In this round I calculated densities of states near the Fermi level for 10 crystals that contain tungsten using Elk 10.4.9 with LDA, and I list the values here. I did not relax the structures in this step. They come from an earlier relaxation with PBE. The column of mean atomic mass is derived from the formula of each crystal rather than calculated.

| crystal | mean atomic mass (u) | DOS within 0.2 eV of the Fermi level (states/eV per atom) |
|---|---|---|
| WN (wurtzite) | 98.92 | 0.7 |
| MgW2 (cubic Laves) | 130.66 | 1.0 |
| WMo (CsCl type) | 139.90 | 0.6 |
| WN (WC type) | 98.92 | 0.5 |
| WMoSi2Ge2 (P4mm) | 80.20 | 0.2 |
| WGe2 (I4/mmm) | 109.70 | 0.3 |
| Rb2WCl6 (Fm-3m) | 63.05 | 1.3 |
| AgW3 (P2/m) | 164.85 | 0.7 |
| V2W3N5 (P-6m2) | 72.34 | 0.4 |
| Nb2W (P-3m1) | 123.22 | 0.9 |

Of the crystals in the table, Rb2WCl6 has the highest density of states near the Fermi level (1.3 states/eV per atom) and WMoSi2Ge2 the lowest density of states near the Fermi level (0.2 states/eV per atom). In this table, the density of states near the Fermi level and the mean atomic mass show no clear connection.